The table below covers 8 crystals of space group R-3m and gives the birefringence and elastic constant C12 of each. PBEsol calculations in VASP supply every value.

```
crystal   birefringence, extraordinary less ordinary index  C12 (GPa)
LiAgCl2                                             0.2044       10.6
NaLaTe2                                            -0.3351       18.3
NaYS2                                              -0.3119       29.1
LiYS2                                              -0.2195       33.1
Ca2NCl                                             -0.0816       38.0
BaMgC2O6                                           -0.2015       65.9
LaCuO2                                             -0.1190       71.1
LiGaO2                                             -0.1572       98.2
```

The birefringence ranges from -0.3351 for NaLaTe2 to 0.2044 for LiAgCl2. The birefringence varies without any clear dependence on the elastic constant C12. Averaged over the 3 crystals that contain lithium, the birefringence comes to -0.0574. The other crystals give a mean of -0.2098.